Computed volume per atom and density for crystals of space group P3m1

The table below lists the volume per atom and density of 9 crystals of space group P3m1, all calculated with PET-OMat-S in UPET.

```
crystal      volume per atom (Å³)  density (g/cm³)
Y2AlGa3N6                  11.185             6.16
Co3Ni4Cu3                  11.071             9.03
CuSbS2                     22.494             4.60
InBAsN                     15.267             5.83
MgCuTe2                    29.738             4.79
CrW3N4                     11.550            11.85
AlInB2N4                    9.422             4.83
Al3As2P                    22.624             3.20
Al4B4Sb5As3                21.766             4.70
```

The density and the volume per atom run roughly against each other: a higher density usually comes with a smaller volume per atom. CrW3N4 and AlInB2N4 go against this trend. CrW3N4 has the higher density of the two (11.85 g/cm³ against 4.83 g/cm³), yet its volume per atom, 11.550 Å³, is larger than that of AlInB2N4, 9.422 Å³. Why is CrW3N4 denser than AlInB2N4 when its volume per atom is larger? The mean atomic mass of CrW3N4 is 82.4 u, against 27.4 u for AlInB2N4. Because density equals the mean atomic mass divided by the volume per atom, the heavier atoms of CrW3N4 account for its higher density. One more exception involves MgCuTe2 and CuSbS2. If we compare the two, the density of MgCuTe2 is higher, 4.79 g/cm³ against 4.60 g/cm³. Its volume per atom, however, is larger: 29.738 Å³ for MgCuTe2 and 22.494 Å³ for CuSbS2. The higher density of MgCuTe2 compared with CuSbS2 may seem surprising, given that MgCuTe2 has the larger volume per atom. The explanation lies entirely in the mean atomic mass, which is 85.8 u for MgCuTe2 and only 62.4 u for CuSbS2. Density is this mass divided by the volume per atom, and here the difference in mass wins. The 4 crystals that contain nitrogen have a mean volume per atom of 11.856 Å³, compared with 21.539 Å³ for the rest. Of the crystals listed, MgCuTe2 has the largest volume per atom, 29.738 Å³, and AlInB2N4 the smallest, 9.422 Å³.